# Formation energy, density of states near the Fermi level and volume per atom of crystals of space group P3m1: Calculated Values

For 11 crystals of space group P3m1, the formation energy, density of states near the Fermi level and volume per atom were calculated with revPBE using GPAW 26.7.0, and the table gives the results.

| crystal | formation energy (eV/atom) | DOS within 0.2 eV of the Fermi level (states/eV per atom) | volume per atom (Å³) |
|---|---|---|---|
| TaSi2Ge2C | 0.2797 | 0.480 | 18.79 |
| Y2MgAg2Sn | -0.3703 | 0.858 | 24.74 |
| HfWC | -0.4346 | 0.319 | 14.34 |
| HfMoC | -0.4517 | 0.640 | 14.40 |
| Ta2VWC2 | -0.4706 | 0.421 | 13.06 |
| Ta2NbVC2 | -0.5578 | 0.361 | 13.47 |
| TiNbC | -0.5937 | 1.037 | 13.74 |
| TiTaC | -0.6285 | 1.001 | 13.71 |
| TiTaCN | -0.9344 | 0.283 | 10.64 |
| HfTaCN | -0.9769 | 0.205 | 11.68 |
| ZrTaCN | -0.9973 | 0.220 | 11.78 |

The volume per atom ranges from 10.64 Å³ for TiTaCN to 24.74 Å³ for Y2MgAg2Sn. Where the volume per atom is larger, the formation energy is usually higher too. TiNbC and Ta2VWC2 run against this tendency: TiNbC has the larger volume per atom (13.74 Å³ against 13.06 Å³), yet its formation energy is lower, -0.5937 eV/atom against -0.4706 eV/atom. ZrTaCN is a further exception. Its volume per atom is larger than that of TiTaCN (11.78 Å³ against 10.64 Å³), yet its formation energy is lower than that of TiTaCN (-0.9973 eV/atom against -0.9344 eV/atom). Measured volumes are usually slightly smaller than those from revPBE, so its densities run slightly low.